# Results for crystals of two elements: electronic permittivity and band gap

The table below lists the electronic permittivity and band gap I have calculated so far for 12 crystals of two elements, using LDA in Quantum ESPRESSO 7.5. I did not relax the structures in this step. They come from an earlier relaxation with PBE+D3(BJ). Unlike the other columns, the mean atomic mass needs no calculation beyond the formula. With LDA, calculated band gaps usually come out smaller than the measured values.

| crystal | structure | electronic relative permittivity | band gap (eV) | mean atomic mass (u) |
|---|---|---|---|---|
| AlCl3 | C2/m | 3.203 | 4.9 | 33.33 |
| ZnCl2 | R-3m | 3.691 | 3.9 | 45.43 |
| CdCl2 | R-3m | 3.627 | 3.1 | 61.10 |
| CdBr2 | R-3m | 4.354 | 2.4 | 90.74 |
| CdI2 | R-3m | 5.573 | 1.8 | 122.07 |
| AuBr | P4_2/ncm | 6.673 | 1.4 | 138.44 |
| AuI | P4_2/ncm | 8.018 | 1.2 | 161.94 |
| SnS2 | CdI2 type | 8.829 | 1.0 | 60.94 |
| WSe2 | P6_3/mmc | 13.277 | 0.8 | 113.93 |
| WS2 | P6_3/mmc | 11.871 | 0.8 | 82.65 |
| MoS2 | P6_3/mmc | 12.951 | 0.7 | 53.36 |
| MoSe2 | P6_3/mmc | 14.488 | 0.7 | 84.63 |

Broadly, a crystal with a larger band gap has a lower electronic permittivity in these results. The trend fails for ZnCl2 and CdCl2. ZnCl2 leads in band gap, 3.9 eV to 3.1 eV, and yet its electronic permittivity of 3.691 is higher than the 3.627 of CdCl2. Down the group, the electronic permittivity goes up at every step: CdCl2 3.627, CdBr2 4.354, CdI2 5.573.